For this report, the density of states near the Fermi level and degree of spin polarisation near the Fermi level of 7 crystals of space group P4/mmm were calculated with LDA using SIESTA, and the results are collected in the following table. These calculations start from crystal structures which had been relaxed with PBE beforehand.

\begin{tabular}{lrr}
\hline
crystal & DOS within 0.2 eV of the Fermi level (states/eV per atom) & degree of spin polarisation (\%) \\
\hline
FePd & 0.722 & 63.21 \\
NiPd & 1.800 & 74.77 \\
Sr2HfRuO6 & 0.460 & 4.40 \\
MnNi6Pd & 1.610 & 43.11 \\
MnCrTe2 & 0.545 & 13.44 \\
Fe2CoPd & 0.769 & 60.98 \\
Fe2CoNi & 1.253 & 74.74 \\
\hline
\end{tabular}

The degree of spin polarisation near the Fermi level ranges from 4.40 % for Sr2HfRuO6, which has the lowest degree of spin polarisation near the Fermi level, up to 74.77 % for NiPd, which has the highest degree of spin polarisation near the Fermi level. There is a tendency in the table for a higher degree of spin polarisation near the Fermi level to go together with a higher density of states near the Fermi level, even if not every crystal fits it. When FePd and MnNi6Pd are compared, the tendency is reversed: FePd has the higher degree of spin polarisation near the Fermi level, 63.21 % against 43.11 %, yet its density of states near the Fermi level is lower, 0.722 states/eV per atom against 1.610 states/eV per atom. With a degree of spin polarisation near the Fermi level of 74.77 %, NiPd is very close to Fe2CoNi at 74.74 %, yet the density of states near the Fermi level of NiPd is 1.800 states/eV per atom compared with 1.253 states/eV per atom for Fe2CoNi.